**A look at lattice parameter a and lattice parameter b in crystals of space group P1**

Here are 11 crystals of space group P1, each with its lattice parameter a and lattice parameter b. The numbers come from calculations with CHGNet 0.3.0, run in the chgnet package.

<table>
<tr><th>crystal</th><th>a (Å)</th><th>b (Å)</th></tr>
<tr><td>TaV3O10</td><td>4.82</td><td>5.4287</td></tr>
<tr><td>Ta3VO10</td><td>4.90</td><td>5.5356</td></tr>
<tr><td>Zr2HfTiO8</td><td>5.12</td><td>5.1466</td></tr>
<tr><td>Zr3WO8</td><td>5.25</td><td>5.2181</td></tr>
<tr><td>NbVZnCdO7</td><td>5.40</td><td>5.4622</td></tr>
<tr><td>Zr2N2O</td><td>5.56</td><td>5.5594</td></tr>
<tr><td>ZnCu2SnTe3S</td><td>5.96</td><td>6.0760</td></tr>
<tr><td>Sc2AlIn3N6</td><td>6.04</td><td>6.0516</td></tr>
<tr><td>Zr3HfS8</td><td>6.11</td><td>6.5554</td></tr>
<tr><td>Pt8SeS7</td><td>6.54</td><td>6.5749</td></tr>
<tr><td>Al5GaSb2As4</td><td>7.21</td><td>7.2084</td></tr>
</table>

Of all the crystals here, Al5GaSb2As4 has the largest lattice parameter b, at 7.2084 Å. Zr2HfTiO8 has the smallest, at 5.1466 Å. There is a clear tendency here. The lattice parameter b is usually larger when the lattice parameter a is larger. Zr2HfTiO8 and TaV3O10 break the pattern. The lattice parameter a of Zr2HfTiO8, 5.12 Å, is larger than the 4.82 Å of TaV3O10. Even so, its lattice parameter b is smaller: 5.1466 Å against 5.4287 Å. Split the table in two. The 6 crystals that contain oxygen average 5.3918 Å in lattice parameter b, and the remaining ones average 6.4933 Å.